# Minimum optical phonon frequency, volume per atom and band gap of crystals that contain lead

This table lists minimum optical phonon frequency, volume per atom and band gap for 20 crystals that contain lead, all calculated with PBEsol in VASP.

```
crystal	structure	min. optical phonon at Γ (cm⁻¹)	volume per atom (Å³)	band gap (eV)
Au3Pb	Pmmn	22	20.5	0.000
GaPb2	I4/mmm	35	26.1	0.000
SrMg2Pb	P4/mmm	65	29.6	0.000
CaLi2PbO4	I-42m	176	12.3	1.581
PbBr2	fluorite	57	32.0	2.600
Si5PbN8	F-43m	176	9.3	2.271
PbF2	P4_12_12	36	17.7	4.104
Pb5Te4Se	R-3m	32	32.4	0.538
YNbPb2O6	Fm-3m	-197	14.4	2.220
CaTi2PbO6	Pmm2	81	12.6	2.339
Pb2Se3S	Fmm2	-50	25.4	0.000
PbTiO3	Amm2	54	12.3	1.861
Ni3Pb	Cu3Au type	113	13.2	0.000
Ca2PbO4	I4/mmm	-142	15.1	1.448
PbZrO3	cubic perovskite	-133	14.2	2.325
ZrHfPb2Se6	Cm	21	31.2	0.799
BaZr2PbO6	I4mm	-60	14.6	3.293
Ga2PbH2	P-3m1	31	15.0	0.000
Pb4TeSeS2	C2/m	35	28.2	0.316
Ca2Pb	antifluorite	128	35.6	0.623
```

Between volume per atom and minimum optical phonon frequency there's no clear relation in this table.

Keep in mind what a negative entry means here. It is an imaginary phonon frequency, and it signals that the crystal is not stable in the form we computed.